For 7 crystals of space group P4/mmm, we calculated the mean nearest-neighbour distance and density with SevenNet-l3i5, using SevenNet, and collect the results in the following table. The mean atomic mass in the table is not a result of the calculations. It follows directly from the chemical formula.

```
crystal	mean nearest-neighbour distance (Å)	density (g/cm³)	mean atomic mass (u)
Sr2Co2O5	2.04	5.315	41.46
Sr2HfMnO6	2.14	6.382	50.47
Al5Cu3Ru2	2.55	6.547	52.77
AlNiBi2O6	2.05	9.058	59.96
Sr5AlHg4	3.47	6.548	126.74
CaSnPb2	3.47	8.015	143.30
PbBi	3.52	10.798	208.09
```

In most cases, a higher density goes together with a higher mean atomic mass. AlNiBi2O6 is an exception to this trend: its density is higher than that of Sr5AlHg4 (9.058 g/cm³ against 6.548 g/cm³), yet its mean atomic mass is lower (59.96 u against 126.74 u). The atoms of Sr5AlHg4 are heavier on average, yet it is less dense than AlNiBi2O6. They occupy more space (32.141 Å³ against 10.992 Å³ per atom), and density is mean atomic mass over volume per atom.